Electron affinity and minimum direct gap for a set of films that contain iodine

In this example we computed the electron affinity and minimum direct gap of 10 films that contain iodine. Every calculation used HSE06 and was run in VASP 6.6.1. All structures had been relaxed with PBEsol before we ran the calculations described here.

```
crystal	crystal structure	film	electron affinity (eV)	minimum direct gap (eV)
Rb2KI3(001)	–	10 Å, Rb at the surface	1.21	4.9
KI(001)	–	10 Å, K at the surface	1.40	5.0
RbI(110)	CsCl type	18.5 Å	1.41	4.2
Li3ICl2(100)	I4/mmm	7.8 Å	1.65	4.2
NaI(110)	rock salt	4.5 Å	2.08	4.4
Na3I2Br(11-20)	P-6m2	8.6 Å	2.25	4.6
InI(001)	Cmcm	9.4 Å	3.28	2.2
Cu5I2Cl3(110)	–	9 Å, I at the surface	3.42	2.0
In2IBr(010)	Amm2	11.6 Å	3.42	2.1
AgBiPI(11-20)	R3m	8.1 Å	4.11	1.5
```

Of all the crystals, KI(001) had the largest minimum direct gap (5.0 eV), while AgBiPI(11-20) had the smallest (1.5 eV). When we sorted the crystals by electron affinity, the minimum direct gap mostly went the other way: where the electron affinity was larger, the minimum direct gap was usually smaller. The trend did not hold for every pair. Na3I2Br(11-20) had the larger electron affinity (2.25 eV against 1.41 eV), yet its minimum direct gap (4.6 eV) was larger than that of RbI(110) (4.2 eV).